Take 9 crystals of space group Pm that contain germanium. Their band gaps, as listed below, were obtained from rev-vdW-DF2 calculations in CP2K. Before these calculations, the crystal structures had been relaxed. The method for that was PBE. The mean atomic mass is not a calculated result. It follows directly from the formula.

| crystal | mean atomic mass (u) | band gap (eV) |
|---|---|---|
| HfTi3Si3Ge | 59.87 | 0.0 |
| SiGe5P8 | 45.64 | 0.0 |
| SiGe5Sb8 | 97.52 | 0.0 |
| Si5GeN8 | 23.22 | 4.0 |
| HfGe2N4 | 54.25 | 1.3 |
| Ge2SiN4 | 32.77 | 2.7 |
| SiGe5N8 | 35.95 | 2.2 |
| SiGe | 50.36 | 0.3 |
| Ge2SnN4 | 45.71 | 0.9 |

Now compare the band gap with the mean atomic mass. Crystals whose band gap is larger mostly have a lower mean atomic mass. This is a tendency, not a strict rule. HfGe2N4 and SiGe5P8 break the pattern. The band gap of HfGe2N4 is larger: 1.3 eV against 0.0 eV. But its mean atomic mass is higher: 54.25 u against 45.64 u. Take the 5 crystals that contain nitrogen as one group. Their band gap averages 2.2 eV. Everything else averages 0.1 eV.